For 14 crystals of space group R-3m that contain carbon, the table gives the Fermi velocities, as calculated with r2SCAN in VASP 6.6.1. All structures were first relaxed with PBEsol. The mean atomic mass follows directly from the formula and was not calculated.

```
crystal  mean atomic mass (u)  mean Fermi velocity (×10⁵ m/s)
HfTaC2                  95.87                             8.0
Hf2CN                   95.75                             9.6
La2CCl                  81.32                             5.2
La2CF                   77.21                             5.9
TaNbC2                  74.47                             8.0
ZrTaC2                  74.05                             7.7
TiTaC2                  63.21                             7.2
Nb2SiC                  56.48                             5.0
Zr2SiC                  55.64                             6.2
Nb2CN                   52.96                             7.7
NbVC2                   41.97                             5.1
V2SiC                   35.49                             2.9
V2CO                    32.47                             4.3
Ti2HC                   27.19                             3.5
```

Range of the Fermi velocity: from 2.9 ×10⁵ m/s for V2SiC to 9.6 ×10⁵ m/s for Hf2CN. The Fermi velocity tends to be higher where the mean atomic mass is higher. This does not hold for La2CCl and Nb2CN. The mean atomic mass of La2CCl, 81.32 u, exceeds the 52.96 u of Nb2CN, but the Fermi velocity of La2CCl is lower: 5.2 ×10⁵ m/s against 7.7 ×10⁵ m/s.